Using PET-OMat-S in UPET, minimum optical phonon frequency, maximum zone-centre phonon frequency without LO shift, lattice parameter a and density were calculated for 6 crystals of space group P4_132, and the table gives the results.

| crystal | min. optical phonon at Γ (cm⁻¹) | max. phonon at Γ, no LO shift (cm⁻¹) | a (Å) | density (g/cm³) |
|---|---|---|---|---|
| CaSi2 | 70 | 439 | 6.3799 | 2.46 |
| NaSi2 | 86 | 436 | 6.4054 | 2.00 |
| SrSi2 | 80 | 404 | 6.5601 | 3.38 |
| V3Al2N | 154 | 577 | 6.6280 | 5.04 |
| BaSi2 | 53 | 330 | 6.7719 | 4.14 |
| V3In2N | -79 | 441 | 6.9794 | 7.75 |

In most cases, the density is higher where the lattice parameter a is larger. Compare NaSi2 with CaSi2: NaSi2 has the larger lattice parameter a, 6.4054 Å against 6.3799 Å, and still its density (2.00 g/cm³) is lower than that of CaSi2 (2.46 g/cm³). Of the crystals in the table, V3In2N has the largest lattice parameter a, 6.9794 Å, and CaSi2 the smallest lattice parameter a, 6.3799 Å. Replacing one element by the next heavier member of its group, as in CaSi2 6.3799 Å, SrSi2 6.5601 Å, BaSi2 6.7719 Å, raises the lattice parameter a at every step. Negative values in the table of phonon frequencies are to be read as imaginary frequencies, and they show that the structure is not stable in this form.